Distance to the site's neighbours and change in volume per atom of point defects in crystals that contain antimony

I ran PET-OMat-S calculations in UPET for 13 point defects in crystals that contain antimony, and the table collects their distance to the site's neighbours and change in volume per atom.

```
crystal	crystal structure	defect	mean distance to neighbours (Å)	change in volume (%)
GaSb	I-4m2	25% Sn	3.08	5.587
AlBSbN	R3m	Ge-doped, cell of 28 atoms	2.43	2.271
Al2SbAs	R3m	Sn-doped, cell of 28 atoms	2.78	1.951
InSb	zinc blende	Pb-doped, cell of 32 atoms	2.99	1.309
Al3In3Sb4P2	P3m1	25% Si	2.55	0.599
Mg3Sb2	P-3m1	Ag-doped, −1.5% biaxial strain in the (0001) plane, cell of 45 atoms	3.07	-0.079
Ca4Sb2Se	P-6m2	12.5% Sn	3.14	-0.096
Al2Ga3InSb6	P3m1	Zn-doped, cell of 36 atoms	2.67	-0.332
In5SbP4	I-4m2	10% Mg	2.56	-0.692
AlIn2Sb3	Cm	8.33% Ti	2.74	-0.735
Al7Sb3As4	R3m	Se-doped, cell of 42 atoms	2.59	-0.973
AlIn2SbP2	Imm2	Si-doped, cell of 30 atoms	2.54	-1.853
Na2Mn2SbAs	P4mm	Zr-doped, cell of 24 atoms	2.89	-2.038
```

Of all entries, GaSb with 25% Sn has the largest change in volume per atom, at 5.587 %, and Zr-doped Na2Mn2SbAs has the smallest, at -2.038 %. Between distance to the site's neighbours and change in volume per atom there is no clear pattern in this table.